**Minimum direct gap and longitudinal speed of sound of crystals of space group P4/mmm**

This table holds calculated minimum direct gap and longitudinal speed of sound for 10 crystals of space group P4/mmm. The calculations used PBEsol and were run in VASP 6.6.1.

```
crystal     minimum direct gap (eV)  longitudinal speed of sound (km/s)
SrTiAl2O6                       0.9                               8.741
SrZrAl2O6                       2.3                               8.523
Y2Sc5InN8                       0.1                               8.381
YMgNO                           1.0                               8.094
CaCdO2                          1.1                               6.126
ScPb2SbO6                       2.2                               5.671
SrPbF4                          4.8                               4.276
Ba2SeS                          1.9                               3.972
Pb4Te3Se                        0.2                               3.163
Li4PbSe2I2                      0.8                               3.031
```

The longitudinal speed of sound ranges from 3.031 km/s for Li4PbSe2I2 to 8.741 km/s for SrTiAl2O6. The longitudinal speed of sound does not follow the minimum direct gap in any clear way in these data. Of the crystals listed, 3 contain selenium. Their mean longitudinal speed of sound is 3.389 km/s, against 7.116 km/s for the others.